**Crystals of two elements, Young's modulus, elastic constant C33, elastic constant C13 and elastic constant C44**

Calculated values, PET-MAD-S 1.6 in UPET: Young's modulus, elastic constant C33, elastic constant C13 and elastic constant C44 for 19 crystals of two elements, one row per crystal.

```
crystal  structure  Young's modulus (GPa)  C33 (GPa)  C13 (GPa)  C44 (GPa)
Pb4P        I4/mmm                   23.1      33.94         20       5.16
WS3         P4/nmm                   60.0      29.66         16       9.33
CdS       wurtzite                   41.3      90.25         46      12.45
Nb7Mo       I4/mmm                   57.1     158.87         92      13.25
LiAu4         R-3m                   64.7     127.13         72      15.09
Pd2Pb3       P-3m1                   36.3      75.22         63      17.70
Li9Ge4    P6_3/mmc                   62.8     111.31         -3      21.44
ZrO2      P4_2/nmc                  183.0     292.26         57      24.84
ZnO       P4_2/mnm                   95.4     245.53        128      32.94
MgH2        rutile                   86.2     129.16         31      39.63
Al6Ag          R-3                  105.4     151.72         61      40.01
Ge9C           R3m                  113.1     165.58         34      41.80
Si9Sn          R3m                  121.0     169.16         39      43.13
ZnCu6         R-3m                  132.6     232.18         80      43.82
Al5Pd       I4/mcm                  126.9     214.60         63      44.23
TaAs2       I4/mmm                  224.9     254.33         58      80.94
NbO2        rutile                  134.2     307.79        171      93.55
Hf8C5         R-3m                  277.8     296.10         50     102.82
Si3N4         P31c                  343.3     448.97        122     131.41
```

I get the lowest Young's modulus for Pb4P (23.1 GPa) and the highest Young's modulus for Si3N4 (343.3 GPa). The elastic constant C33 and the Young's modulus tend to rise together in this table, although a few rows break the pattern. Nb7Mo and LiAu4 do not fit the trend: elastic constant C33 158.87 GPa against 127.13 GPa, yet Young's modulus 57.1 GPa against 64.7 GPa, so the Young's modulus of Nb7Mo is lower.